Overview of the calculated change in volume per atom and gap between filled and empty levels of vanadium-doped crystals

For 10 vanadium-doped crystals, the change in volume per atom and gap between filled and empty levels were calculated with r2SCAN+D3(BJ). The calculations were performed with the unnamed code, and the results are collected in the table.

| crystal | crystal structure | defect | change in volume (%) | gap between filled and empty levels (eV) |
|---|---|---|---|---|
| ZrHf3Se3S5 | Cm | V-doped, cell of 24 atoms | −2.16 | 0.000 |
| ZrSiO4 | I4_1/amd | V-doped, cell of 48 atoms | −1.55 | 1.408 |
| TiS2 | CdI2 type | V-doped, cell of 27 atoms | −0.94 | 0.000 |
| MoSeS | P-6m2 | V-doped, cell of 24 atoms | −1.07 | 0.000 |
| GaN | zinc blende | V-doped, cell of 32 atoms | 0.50 | 0.589 |
| SiS2 | Ibam | V-doped, cell of 36 atoms | 0.08 | 1.009 |
| GeO2 | rutile | V-doped, cell of 24 atoms | 0.68 | 1.235 |
| W3MoS8 | P-6m2 | V-doped, cell of 48 atoms | −0.67 | 0.000 |
| NbGaO4 | P2/c | V-doped, cell of 48 atoms | −0.98 | 2.768 |
| W4Te3S5 | Cm | V-doped, cell of 24 atoms | −0.90 | 0.000 |

A mean gap between filled and empty levels of 1.804 eV is obtained for the 3 crystals that contain oxygen, compared with 0.228 eV for the rest. A systematic dependence of the gap between filled and empty levels on the change in volume per atom cannot be identified from these data.